Crystals that contain tin compared by formation energy, mean nearest-neighbour distance and band gap

For 10 crystals that contain tin, the formation energy, mean nearest-neighbour distance and band gap given here were calculated with PBEsol, using VASP.

```json
[
  {"crystal": "Cd4SnTe4Se (R3m)", "formation energy (eV/atom)": -0.3100, "mean nearest-neighbour distance (Å)": 2.96, "band gap (eV)": 0.000},
  {"crystal": "SnSb (P4/mmm)", "formation energy (eV/atom)": -0.0126, "mean nearest-neighbour distance (Å)": 3.04, "band gap (eV)": 0.000},
  {"crystal": "V4GeSn3 (Cm)", "formation energy (eV/atom)": 0.2591, "mean nearest-neighbour distance (Å)": 2.54, "band gap (eV)": 0.000},
  {"crystal": "Cu2Sn (I4/mmm)", "formation energy (eV/atom)": 0.0565, "mean nearest-neighbour distance (Å)": 2.61, "band gap (eV)": 0.000},
  {"crystal": "SrSnS2 (Pmm2)", "formation energy (eV/atom)": -1.3295, "mean nearest-neighbour distance (Å)": 2.84, "band gap (eV)": 0.165},
  {"crystal": "ZnSn2PbO6 (R3)", "formation energy (eV/atom)": -1.4943, "mean nearest-neighbour distance (Å)": 2.10, "band gap (eV)": 0.798},
  {"crystal": "CsRbSnBr6 (F-43m)", "formation energy (eV/atom)": -1.3878, "mean nearest-neighbour distance (Å)": 2.88, "band gap (eV)": 1.190},
  {"crystal": "In4SiSnO10 (Amm2)", "formation energy (eV/atom)": -1.8086, "mean nearest-neighbour distance (Å)": 1.97, "band gap (eV)": 1.246},
  {"crystal": "MnTl4SnF12 (R-3m)", "formation energy (eV/atom)": -2.1907, "mean nearest-neighbour distance (Å)": 2.14, "band gap (eV)": 2.114},
  {"crystal": "MgSnO3 (R32)", "formation energy (eV/atom)": -2.1904, "mean nearest-neighbour distance (Å)": 2.05, "band gap (eV)": 2.274}
]
```

A tendency can be seen for the formation energy to be lower in those crystals whose band gap is larger. An exception is CsRbSnBr6 compared with ZnSn2PbO6: its band gap is larger, 1.190 eV against 0.798 eV, yet its formation energy, -1.3878 eV/atom, is higher than the -1.4943 eV/atom of ZnSn2PbO6. Averaged over the 3 crystals that contain oxygen, the band gap is 1.439 eV. For the others it is 0.496 eV.

Band gaps from PBEsol usually underestimate the measured values.